# Calculated volume per atom and density of crystals of two elements

This table summarises the volume per atom and density of 17 crystals of two elements. The values are not measured but were calculated with PBEsol+U in Quantum ESPRESSO. The mean atomic mass given in the table is not a result of the calculations but follows directly from the formula.

```
crystal,structure,volume per atom (Å³),density (g/cm³),mean atomic mass (u)
SiO2,I4_1/amd,8.632,3.9,20.0
MgO,rock salt,9.352,3.6,20.2
Ga2O3,R-3c,9.726,6.4,37.5
ZnO,rock salt,9.745,6.9,40.7
CO2,Fd-3m,10.445,2.3,14.7
ZnO,wurtzite,11.867,5.7,40.7
ZnO,zinc blende,11.939,5.7,40.7
MgO,zinc blende,11.966,2.8,20.2
Cu3N,ReO3 type,13.745,6.2,51.2
SiO2,P4_12_12,14.748,2.3,20.0
SiO2,Fd-3m,17.008,2.0,20.0
TiS2,Fd-3m,19.185,3.2,37.3
TiO2,P3_121,19.976,2.2,26.6
GeO2,Fd-3m,20.831,2.8,34.9
TiO2,Fd-3m,24.232,1.8,26.6
HgS,zinc blende,25.474,7.6,116.3
SnO2,Fd-3m,28.977,2.9,50.2
```

Crystals with a higher density tend, on the whole, to have a higher mean atomic mass as well. SiO2 (I4_1/amd) departs from this tendency. Its density is higher than that of TiO2 (P3_121) (3.9 g/cm³ against 2.2 g/cm³), yet its mean atomic mass is lower (20.0 u against 26.6 u). It may appear surprising that TiO2 (P3_121) is less dense than SiO2 (I4_1/amd) while having heavier atoms. The explanation lies in the volume per atom, which is 19.976 Å³ for TiO2 (P3_121) and 8.632 Å³ for SiO2 (I4_1/amd). As density is mass over volume per atom, this difference fully accounts for the result. At the extremes of the table are HgS, whose density of 7.6 g/cm³ is the highest density listed, and TiO2 (Fd-3m), whose density of 1.8 g/cm³ is the lowest density.